Volumes per atom of crystals that contain nitrogen

We calculate the volumes per atom of 11 crystals that contain nitrogen. We use PBE and run the calculations in VASP. The table below shows the results. We list the mean atomic mass for comparison. It comes from the formula, not from the calculations.

| crystal | mean atomic mass (u) | volume per atom (Å³) |
|---|---|---|
| Al6N (Im-3m) | 25 | 19.35 |
| Al3N (ReO3 type) | 24 | 16.07 |
| Zn2N (P3m1) | 48 | 14.52 |
| Mg3TiN3 (P6_3/mmc) | 23 | 13.81 |
| Zr2NbN3 (R-3m) | 53 | 13.78 |
| MoN2 (CdI2 type) | 41 | 13.60 |
| Ta3N2 (P-6m2) | 114 | 12.91 |
| ZrNb2N3 (Cmmm) | 53 | 12.75 |
| GaN (P1) | 42 | 12.41 |
| Ta2AlC2N (P4/mmm) | 71 | 12.35 |
| SiCN (Pnma) | 18 | 8.14 |

We find no clear link between the mean atomic mass and the volume per atom in these crystals. SiCN shows the smallest volume per atom, 8.14 Å³. Al6N shows the largest, 19.35 Å³. Group the crystals. Those that contain aluminium (3 of them) average 15.92 Å³ in volume per atom. The remaining ones average 12.74 Å³. Expect PBE to give volumes slightly above measured ones, and densities slightly too low.